### Computed formation energy, density and volume per atom for crystals that contain aluminium

Using PET-MAD-S 1.6 in UPET, we calculated the formation energy, density and volume per atom of 11 crystals that contain aluminium, and the results are collected in the table below. Mean atomic masses come straight from the formulae rather than from the calculations.

| crystal | structure | mean atomic mass (u) | formation energy (eV/atom) | density (g/cm³) | volume per atom (Å³) |
|---|---|---|---|---|---|
| Al2AgAuS4 | I-4 | 60.9 | -0.8297 | 4.8 | 21.1 |
| VAl3 | I4/mmm | 33.0 | -0.3304 | 3.8 | 14.4 |
| Cs2AlCuI6 | Fm-3m | 111.8 | -1.1450 | 5.0 | 37.3 |
| Sc2AlGaS6 | Cm | 37.9 | -1.5411 | 3.1 | 20.4 |
| Al4Ga4SbAs7 | Pm | 64.6 | -0.4917 | 4.5 | 23.6 |
| AlGa3As2P2 | Cm | 56.0 | -0.5238 | 4.3 | 21.6 |
| Al6Cu | R-3 | 32.2 | -0.0318 | 3.5 | 15.1 |
| LaAlTe3 | I-4m2 | 109.7 | -1.1086 | 4.9 | 37.5 |
| YAl2Ge2 | P-3m1 | 57.6 | -0.4969 | 4.6 | 20.7 |
| Mg2AlTl | F-43m | 70.0 | 0.1642 | 5.2 | 22.3 |
| AlGaTeS2 | Pmm2 | 57.7 | -0.8996 | 3.7 | 25.8 |

The mean atomic mass and the volume per atom move together for most of these crystals, a higher mean atomic mass generally coming with a larger volume per atom. The trend is not without exceptions. The mean atomic mass of Mg2AlTl is higher than that of AlGaTeS2, 70.0 u compared with 57.7 u, but the volume per atom of Mg2AlTl is smaller: 22.3 Å³ against 25.8 Å³. Of all the crystals here, LaAlTe3 has the largest volume per atom, at 37.5 Å³, and VAl3 the smallest volume per atom, at 14.4 Å³.